The table below lists the work function and density of states near the Fermi level of 10 films that contain silicon, calculated with PBEsol in GPAW.

| crystal | crystal structure | film | work function (eV) | DOS within 0.2 eV of the Fermi level (states/eV per atom) |
|---|---|---|---|---|
| Ni3Pt2Si5(010) | – | 8 Å, Pt at the surface | 5.04 | 0.2 |
| TiTaSi4(110) | F222 | 4.1 Å | 4.18 | 0.7 |
| MnSi(001) | P2_13 | 4.5 Å | 4.46 | 0.6 |
| CoRuSi2(001) | P2_1 | 13.7 Å | 4.60 | 0.5 |
| NiPdSiGe(100) | Pmn2_1 | 3.4 Å | 4.72 | 0.5 |
| CeCu2Si2(100) | I4/mmm | 6.0 Å | 4.04 | 2.3 |
| NiPdSi2(010) | P2_1/m | 8.5 Å | 4.81 | 0.4 |
| WMoSi4(010) | P2_1/m | 4.5 Å | 4.48 | 0.7 |
| Si5Ge3C2(100) | Imm2 | 5.2 Å | 4.79 | 0.3 |
| PdPtSi2(010) | Pmn2_1 | 5.6 Å | 5.05 | 0.6 |

Ni3Pt2Si5(010) and CeCu2Si2(100) mark the lower and upper limits of the density of states near the Fermi level, with 0.2 states/eV per atom and 2.3 states/eV per atom respectively. On the whole, the higher the density of states near the Fermi level, the smaller the work function. The trend has exceptions. PdPtSi2(010) has a higher density of states near the Fermi level than Si5Ge3C2(100) (0.6 states/eV per atom against 0.3 states/eV per atom), yet its work function, 5.05 eV, is larger than that of Si5Ge3C2(100), 4.79 eV.